### Sheets that contain selenium and their energy above the bulk and band gap

The table below lists the energy above the bulk and band gap of 17 sheets that contain selenium, calculated with r2SCAN+D3(BJ) in VASP 6.6.1.

```
crystal               form  energy above the bulk (J/m²)  band gap (eV)
Ga3In3Te4Se2      2 layers                          0.24           1.29
Ga2In2Se3S        2 layers                          0.27           1.59
GaSbTeSe2     single layer                          0.33           0.00
ReMoSeS3          2 layers                          0.49           0.00
GeSnSe3S      single layer                          0.31           0.53
GaSb3Te2Se4       2 layers                          0.33           0.24
Nb3ReSe8      single layer                          0.43           0.26
Zr2TiSe6      single layer                          0.36           0.40
GaIn5Se6      single layer                          0.25           1.97
Mg2Al2Se5         2 layers                          0.25           1.95
Sb2Se3            3 layers                          0.33           0.38
GeSnSe4           2 layers                          0.32           0.34
Ga4In2Se3S3   single layer                          0.26           2.33
InSbTe2Se     single layer                          0.33           0.74
Sb2TeSeS          3 layers                          0.35           0.51
Hg3AsSe3SI        2 layers                          0.40           1.55
Cu2Bi2SeSO2       3 layers                          2.71           0.00
```

- Taking only the 5 crystals that contain indium, the mean band gap comes to 1.58 eV. The remaining crystals give 0.51 eV.
- On the whole, the energy above the bulk runs against the band gap, with a larger band gap usually accompanied by a lower energy above the bulk.
- One case against the tendency: Hg3AsSe3SI, with a larger band gap than GeSnSe4 (1.55 eV against 0.34 eV), has an energy above the bulk of 0.40 J/m², which is higher than the 0.32 J/m² of GeSnSe4.
- An exception of the same kind is Zr2TiSe6 compared with GaSbTeSe2. Here Zr2TiSe6 has the larger band gap (0.40 eV against 0.00 eV for GaSbTeSe2), and its energy above the bulk is nevertheless higher (0.36 J/m² against 0.33 J/m²).